The table covers 6 point defects in crystals that contain lutetium. Each row gives density of states near the Fermi level and change in volume per atom as calculated with r2SCAN, using GPAW.

```
crystal   crystal structure                     defect  DOS within 0.4 eV of the Fermi level (states/eV per atom)  change in volume (%)
LuBi              rock salt                     25% Si                                                      0.308                -5.469
LuInAu2             Heusler                     25% Al                                                      0.340                -1.733
LuNi2           cubic Laves                     25% Sc                                                      0.702                -1.571
LuB2C2               P4/mbm                      25% N                                                      0.165                -1.242
Lu2InPd2             P4/mbm                     25% Cu                                                      0.551                -1.226
LuH2               fluorite  F-doped, cell of 24 atoms                                                      0.196                 2.188
```

LuNi2 with 25% Sc has the highest density of states near the Fermi level in the table, 0.702 states/eV per atom, and LuB2C2 with 25% N the lowest, 0.165 states/eV per atom. The change in volume per atom tells you little about the density of states near the Fermi level here. The two show no clear link in this table. LuB2C2 with 25% N and Lu2InPd2 with 25% Cu have nearly the same change in volume per atom, -1.242 % and -1.226 %, but their density of states near the Fermi level differs clearly: 0.165 states/eV per atom against 0.551 states/eV per atom.